Runs in GPAW with PBEsol gave the maximum gap near the Fermi level and change in volume per atom of the 12 point defects in crystals that contain silicon listed in the table.

```
crystal   crystal structure                                                             defect  max. gap near the Fermi level (eV)  change in volume (%)
SiO2               P4_32_12                                                            12.5% B                               5.369                 -5.97
SiGe            zinc blende                                                            6.25% C                               0.337                 -4.30
Si3Ge                   R3m                   2.08% Ga, +1% biaxial strain in the (0001) plane                               0.336                  0.11
SiC3                   P3m1                                         As-doped, cell of 36 atoms                               0.821                  0.51
Si3Ge2                   Cm                                         Ga-doped, cell of 30 atoms                               0.474                  0.56
ZnSiO3                  R32                                                           12.5% Al                               3.253                  0.64
Si                  diamond                                         Bi-doped, cell of 54 atoms                               0.399                  1.18
SiGe2                  F222  Sb-doped, −1% biaxial strain in the (110) plane, cell of 30 atoms                               0.221                  1.58
TiSiC2               P6_3mc                                                             25% Sb                               0.683                  3.33
Si3Ge3N8                P-6                                                            12.5% O                               2.157                  3.46
Si2GeN4              P2_1/m                                          S-doped, cell of 28 atoms                               2.825                  4.62
SiGe5N8                 I-4                                          S-doped, cell of 28 atoms                               1.160                  4.69
```

Comparing the maximum gap near the Fermi level with the change in volume per atom gave no clear pattern for this set. The maximum gap near the Fermi level ranged from 0.221 eV for Sb-doped SiGe2 up to 5.369 eV for SiO2 with 12.5% B. The change in volume per atom of SiGe with 6.25% C (-4.30 %) differed clearly from that of Si3Ge with 2.08% Ga (0.11 %), even though their maximum gap near the Fermi level was nearly equal (0.337 eV and 0.336 eV).